**The Young's modulus and longitudinal speed of sound of crystals that contain vanadium**

Below you will find 15 crystals that contain vanadium. Their Young's modulus and longitudinal speed of sound were calculated with LDA, and VASP was the program used.

| crystal | Young's modulus (GPa) | longitudinal speed of sound (km/s) |
|---|---|---|
| TiV2B6 (R-3m) | 626.6 | 11.38 |
| VAlO4 (Cmcm) | 181.3 | 7.61 |
| Ta2VN3 (R32) | 621.8 | 7.46 |
| VGaO4 (Cmcm) | 154.4 | 6.45 |
| NbV (CsCl type) | 40.6 | 5.22 |
| VWSi2 (Pmmm) | 250.4 | 6.15 |
| VB (rock salt) | 395.5 | 9.28 |
| VMo (CsCl type) | 221.5 | 6.42 |
| VMn (CsCl type) | 339.3 | 7.60 |
| VRu (CsCl type) | 244.7 | 6.48 |
| VC (rock salt) | 574.6 | 10.40 |
| V4N3O (Pm-3m) | 350.2 | 8.99 |
| VFe (CsCl type) | 140.7 | 6.47 |
| BaVO3 (cubic perovskite) | 323.9 | 7.51 |
| Ti2VB6 (R-3m) | 615.8 | 11.49 |

One trend stands out: when the longitudinal speed of sound is higher, the Young's modulus is in most cases higher too. Not every pair follows it. Compare V4N3O and Ta2VN3: the longitudinal speed of sound of V4N3O is 8.99 km/s, that of Ta2VN3 is 7.46 km/s, but for the Young's modulus we find 350.2 GPa for V4N3O and 621.8 GPa for Ta2VN3, so the Young's modulus of V4N3O is lower. Likewise, comparing VAlO4 and VWSi2 shows that the tendency does not always hold. The longitudinal speed of sound is higher for VAlO4 (7.61 km/s) than for VWSi2 (6.15 km/s), but the Young's modulus is lower for VAlO4 (181.3 GPa) than for VWSi2 (250.4 GPa). Among these crystals, TiV2B6 has the highest Young's modulus (626.6 GPa). The lowest value, 40.6 GPa, is found for NbV. On average, the Young's modulus is 546.0 GPa for the 3 crystals that contain boron and 286.9 GPa for the remaining ones.